**Calculated outward shift of the neighbours, maximum atomic spin moment and maximum shift of a host atom of indium vacancies in crystals that contain oxygen**

This page collects calculated outward shift of the neighbours, maximum atomic spin moment and maximum shift of a host atom for 15 indium vacancies in crystals that contain oxygen. The calculations were carried out in VASP at the PBE level.

| crystal | crystal structure | defect | mean outward shift of neighbours (Å) | max. spin moment of an atom (μB) | max. shift of a host atom (Å) |
|---|---|---|---|---|---|
| MnIn2FeO6 | P-6m2 | In vacancy, cell of 29 atoms | 0.304 | 3.33 | 0.38 |
| Sc2AlInO6 | R3 | In vacancy, cell of 39 atoms | 0.164 | 0.46 | 0.33 |
| ScIn3O6 | R3 | In vacancy (site 1 of 3), cell of 29 atoms | 0.250 | 0.45 | 0.32 |
| Sc3InO6 | R3 | In vacancy, cell of 39 atoms | 0.210 | 0.45 | 0.31 |
| GaIn3O6 | R3 | In vacancy (site 3 of 3), cell of 39 atoms | 0.181 | 0.43 | 0.36 |
| AlGaIn2O6 | R3 | In vacancy (site 1 of 2), cell of 39 atoms | 0.141 | 0.41 | 0.33 |
| AlInO3 | R3c | In vacancy, cell of 39 atoms | 0.139 | 0.40 | 0.19 |
| MgIn2O4 | spinel | In vacancy, cell of 27 atoms | 0.218 | 0.38 | 0.25 |
| In2CdO4 | spinel | In vacancy, cell of 27 atoms | 0.248 | 0.37 | 0.27 |
| AlInCdO4 | Imma | In vacancy, cell of 27 atoms | 0.125 | 0.36 | 0.19 |
| ScZnInO4 | Imma | In vacancy, cell of 27 atoms | 0.180 | 0.36 | 0.20 |
| GaInCdO4 | Imma | In vacancy, cell of 27 atoms | 0.157 | 0.35 | 0.20 |
| GaInO3 | P6_3/mmc | In vacancy, cell of 29 atoms | 0.253 | 0.30 | 0.25 |
| In2O3 | Ia-3 | In vacancy (site 2 of 2), cell of 39 atoms | 0.209 | 0.27 | 0.22 |
| InCuO2 | P6_3/mmc | In vacancy, cell of 31 atoms | 0.207 | 0.23 | 0.27 |

The maximum atomic spin moment of the In vacancy in MnIn2FeO6, 3.33 μB, is the largest value in the table. At the other end, 0.23 μB is obtained for the In vacancy in InCuO2. A tendency can be seen for the maximum atomic spin moment to be larger in crystals whose maximum shift of a host atom is larger. The In vacancy in InCuO2 and the In vacancy in AlInO3 go against this. Although the maximum shift of a host atom of the In vacancy in InCuO2 (0.27 Å) is larger than that of the In vacancy in AlInO3 (0.19 Å), a smaller maximum atomic spin moment is obtained for the In vacancy in InCuO2: 0.23 μB against 0.40 μB.